The table below lists the density and volume per atom of 12 crystals that contain lead, calculated with r2SCAN+rVV10 in VASP 6.6.1. The mean atomic mass is not a result of the calculations but follows directly from the formula.

```
crystal             density (g/cm³)  volume per atom (Å³)  mean atomic mass (u)
MgPbS2 (P3m1)                  4.42                 27.76                 73.91
PbBr4 (P-43m)                  4.96                 35.27                105.36
CdPbTe2 (P-6m2)                5.77                 41.37                143.70
PbSe (zinc blende)             6.03                 39.40                143.09
CdPbS2 (Cm)                    6.72                 23.69                 95.93
CdPbSe2 (Cm)                   7.27                 27.27                119.39
Pb4Se3S (Pmm2)                 8.09                 28.18                137.22
Pb3TeSe2 (C2/c)                8.16                 30.78                151.19
SnPbO2 (P4mm)                  8.18                 18.17                 89.48
SnPbO3 (R3m)                   9.05                 13.72                 74.78
PbO2 (Pnnm)                    9.35                 14.16                 79.73
HfPbO3 (R3m)                  10.22                 14.09                 86.74
```

Crystals with a higher mean atomic mass mostly have a larger volume per atom as well. This does not hold for SnPbO2 and MgPbS2. The mean atomic mass of SnPbO2 is higher (89.48 u against 73.91 u), while its volume per atom is smaller (18.17 Å³ against 27.76 Å³). Among these crystals, the largest volume per atom belongs to CdPbTe2, at 41.37 Å³, and the smallest to SnPbO3, at 13.72 Å³.